**A comparison of mean nearest-neighbour distance, density and formation energy among crystals that contain lanthanum**

The entries of the following table give the mean nearest-neighbour distance, density and formation energy of 7 crystals that contain lanthanum, as computed with PBEsol in VASP 6.6.1.

| crystal | structure | mean nearest-neighbour distance (Å) | density (g/cm³) | formation energy (eV/atom) |
|---|---|---|---|---|
| La3Pt | P6_3/mmc | 3.03 | 9.2 | -0.3778 |
| LaCuAs2 | P4/nmm | 2.70 | 7.3 | -0.8948 |
| La2ZnSnO6 | R-3 | 2.12 | 7.2 | -2.6010 |
| La2VNiO6 | P4/mmm | 2.05 | 7.2 | -2.7037 |
| La2Zn6Si3Pb | P-6m2 | 2.68 | 7.0 | -0.1373 |
| LaMn2Si2 | I4/mmm | 2.51 | 6.1 | -0.5720 |
| La2NiSi6 | Amm2 | 2.50 | 4.9 | -0.5415 |

Sorting the crystals by formation energy reveals a general tendency for the mean nearest-neighbour distance to be larger where the formation energy is higher. The trend does not hold for every pair. For La2NiSi6 the formation energy is -0.5415 eV/atom, higher than the -0.8948 eV/atom of LaCuAs2, but the mean nearest-neighbour distance of La2NiSi6 is 2.50 Å, which is smaller than the 2.70 Å found for LaCuAs2.